The table below lists minimum optical phonon frequency, density of states near the Fermi level and Debye temperature for 11 crystals that contain nitrogen. All values were calculated at the PBEsol level with the unnamed plane-wave code.

| crystal | structure | min. optical phonon at Γ (cm⁻¹) | DOS within 0.2 eV of the Fermi level (states/eV per atom) | elastic Debye temperature (K) |
|---|---|---|---|---|
| TiNb2CN2 | I4/mmm | 135.52 | 0.4 | 723 |
| Zr3C2N | I4/mmm | 185.73 | 0.2 | 729 |
| Hf3SiN4 | Pm-3m | −392.97 | 0.3 | 480 |
| NbSi3N4 | Pm-3m | −321.95 | 0.4 | 609 |
| ZrHfTi2N4 | I-4m2 | 148.57 | 0.4 | 688 |
| VMoN2 | Pnnm | 121.62 | 0.5 | 855 |
| ZrHf2C2N | P-3m1 | 103.03 | 0.2 | 596 |
| TiNb3N4 | Pmm2 | 181.24 | 0.4 | 771 |
| Nb2AlN | R-3m | 103.49 | 0.7 | 307 |
| Ti4CN3 | Pm-3m | 279.53 | 0.4 | 993 |
| ZrNb3CN3 | Amm2 | 101.68 | 0.3 | 692 |

Crystals with a higher Debye temperature tend to have a higher minimum optical phonon frequency as well, though not in every case. The tendency does not hold for NbSi3N4 compared with Nb2AlN. With a higher Debye temperature (609 K, against 307 K for Nb2AlN), NbSi3N4 has a lower minimum optical phonon frequency, −321.95 cm⁻¹ against 103.49 cm⁻¹. Negative entries in the phonon frequency table denote imaginary frequencies. Their presence shows that the structure is not stable in this form.